Electron affinity, ionisation energy and band gap of selected films with (10-10) faces

The following table summarizes calculated electron affinity, ionisation energy and band gap for 6 films with (10-10) faces. The calculations employed PBEsol+D3 as implemented in SIESTA.

| crystal | crystal structure | film | electron affinity (eV) | ionisation energy (eV) | band gap (eV) |
|---|---|---|---|---|---|
| SiC(10-10) | wurtzite | 13.3 Å, H-capped | 2.46 | 4.919 | 2.458 |
| Zn2TeSe(10-10) | – | 7 Å, Se at the surface | 3.65 | 5.799 | 2.150 |
| ZnTe(10-10) | – | 7 Å, Te at the surface | 3.29 | 5.236 | 1.942 |
| InAs(10-10) | wurtzite | 7.4 Å | 3.94 | 4.879 | 0.937 |
| HgTe(10-10) | wurtzite | 12.0 Å | 4.06 | 4.972 | 0.908 |
| InN(10-10) | wurtzite | 9.3 Å | 4.74 | 5.207 | 0.466 |

The electron affinity ranges from 2.46 eV for SiC(10-10) to 4.74 eV for InN(10-10). The band gap generally runs counter to the electron affinity, being smaller in crystals whose electron affinity is larger. A counterexample is given by Zn2TeSe(10-10) and ZnTe(10-10). With an electron affinity of 3.65 eV, Zn2TeSe(10-10) exceeds ZnTe(10-10) (3.29 eV) in this respect, but its band gap, 2.150 eV, is larger than the 1.942 eV found for ZnTe(10-10).